Comparing minimum direct gap and lattice parameter a across crystals of space group P2_1/m that contain sulfur

I calculated the minimum direct gap and lattice parameter a of 7 crystals of space group P2_1/m that contain sulfur with LDA. The program used was SIESTA. The results are collected in the table.

```json
[
  {"crystal": "HfS3", "minimum direct gap (eV)": 0.9, "a (Å)": 4.981},
  {"crystal": "SnSeS", "minimum direct gap (eV)": 0.7, "a (Å)": 5.644},
  {"crystal": "Mo2SeS3", "minimum direct gap (eV)": 1.3, "a (Å)": 5.474},
  {"crystal": "ZrHfS4", "minimum direct gap (eV)": 0.6, "a (Å)": 6.450},
  {"crystal": "PbSO3", "minimum direct gap (eV)": 3.4, "a (Å)": 4.427},
  {"crystal": "BaSO3", "minimum direct gap (eV)": 4.1, "a (Å)": 4.557},
  {"crystal": "In2SeS", "minimum direct gap (eV)": 1.1, "a (Å)": 4.213}
]
```

ZrHfS4 has a lattice parameter a of 6.450 Å. This is the largest lattice parameter a in the table. In2SeS has the smallest lattice parameter a, at 4.213 Å. The columns for minimum direct gap and lattice parameter a show a trend. The lattice parameter a mostly decreases as the minimum direct gap increases. One exception can be seen when BaSO3 is compared with In2SeS. BaSO3 has the larger minimum direct gap, 4.1 eV against 1.1 eV. But its lattice parameter a is larger, 4.557 Å against 4.213 Å.